I ran r2SCAN calculations in the unnamed code for 18 selenium-doped crystals, and the table collects the resulting distance to the site's neighbours and substitution energy.

```
crystal     crystal structure                             defect  mean distance to neighbours (Å)  substitution energy (eV)
Hf3O                     R-3c         Se-doped, cell of 32 atoms                           2.4963                     5.522
AlAgO2                   R-3m         Se-doped, cell of 52 atoms                           2.3483                     5.340
NbGaO4                   C2/m         Se-doped, cell of 36 atoms                           2.3622                     5.143
ScVO4                I4_1/amd         Se-doped, cell of 36 atoms                           2.1861                     4.976
YSc2InN4                I-4m2         Se-doped, cell of 32 atoms                           2.5473                     3.042
ZnCN2                   I-42d         Se-doped, cell of 32 atoms                           1.9208                     2.533
WP2                      C2/m         Se-doped, cell of 36 atoms                           2.7018                     1.183
AlInAsP                  Pmm2         Se-doped, cell of 32 atoms                           2.6489                     0.746
Ta3NbS8                     –  Se-doped, sheet, cell of 36 atoms                           2.6029                     0.412
HfTaNb2S8                   –  Se-doped, sheet, cell of 36 atoms                           2.6045                     0.370
ZnAg2SiS4                  Pc         Se-doped, cell of 32 atoms                           2.5157                     0.354
SrCu4As2                 R-3m         Se-doped, cell of 28 atoms                           2.5083                    −0.060
Hg3S2Cl2                I2_13         Se-doped, cell of 28 atoms                           2.5282                    −0.065
GaIn3BiAs3               Amm2         Se-doped, cell of 32 atoms                           2.7807                    −0.133
BaZnSnSb2              Cmc2_1         Se-doped, cell of 30 atoms                           3.1824                    −0.577
MgTe                      R3m         Se-doped, cell of 42 atoms                           2.6208                    −0.704
ZrTe                  WC type         Se-doped, cell of 36 atoms                           2.8430                    −0.734
In7Sb2As5                C2/m         Se-doped, cell of 28 atoms                           2.9026                    −1.487
```

- The distances to the site's neighbours range from 1.9208 Å for Se-doped ZnCN2 up to 3.1824 Å for Se-doped BaZnSnSb2.
- I see a general tendency for the substitution energy to be lower when the distance to the site's neighbours is larger. It is a tendency, not a law.
- The rule does not hold for Se-doped WP2 compared with Se-doped Hg3S2Cl2. Its distance to the site's neighbours is larger (2.7018 Å versus 2.5282 Å), but its substitution energy is higher (1.183 eV versus −0.065 eV).
- If I separate the 4 crystals that contain oxygen from the others, their mean distance to the site's neighbours comes to 2.3482 Å, compared with 2.6363 Å.
- With a distance to the site's neighbours of 2.5473 Å for Se-doped YSc2InN4 and 2.5083 Å for Se-doped SrCu4As2, the two are nearly alike in that respect. Their substitution energies, 3.042 eV and −0.060 eV, are not.